Table contents: ionisation energy, minimum direct gap and electron affinity of 9 films that contain selenium, from LDA calculations performed with SIESTA. The calculations used structures relaxed at the PBEsol level.

```
crystal,crystal structure,film,ionisation energy (eV),minimum direct gap (eV),electron affinity (eV)
NaLiSb2Se4(010),Cm,8.6 Å,5.081,0.4,4.70
Cd2TeSe(11-20),P3m1,13.3 Å,5.513,1.2,4.35
MgSe(10-10),wurtzite,11.0 Å,6.466,2.6,3.84
Zn2SeS(010),Cm,9.7 Å,6.011,2.5,3.55
ZnCdSe2(010),Cm,4.1 Å,6.110,2.6,3.49
Mg4TeSe3(010),Cm,6.5 Å,6.083,2.7,3.41
InTlSe2(101),I4/mcm,5.2 Å,4.778,1.6,3.37
Mg2SeS(010),Pmmn,21.3 Å,5.044,2.1,3.30
Pb5SeS4(010),Immm,5.9 Å,4.599,1.4,3.23
```

A higher ionisation energy is mostly accompanied by a larger minimum direct gap. NaLiSb2Se4(010) deviates from this trend: its ionisation energy (5.081 eV) exceeds that of InTlSe2(101) (4.778 eV), yet its minimum direct gap (0.4 eV) is smaller than that of InTlSe2(101) (1.6 eV). A second exception is Cd2TeSe(11-20) against Mg2SeS(010): the ionisation energy of Cd2TeSe(11-20) is higher (5.513 eV against 5.044 eV), yet its minimum direct gap is smaller (1.2 eV against 2.1 eV). NaLiSb2Se4(010) and Mg2SeS(010) have nearly equal ionisation energy (5.081 eV and 5.044 eV) but clearly different minimum direct gap (0.4 eV and 2.1 eV). The largest minimum direct gap is found for Mg4TeSe3(010), the smallest minimum direct gap for NaLiSb2Se4(010). Averaged over the 3 crystals that contain magnesium, the minimum direct gap is 2.5 eV. The other crystals average 1.6 eV.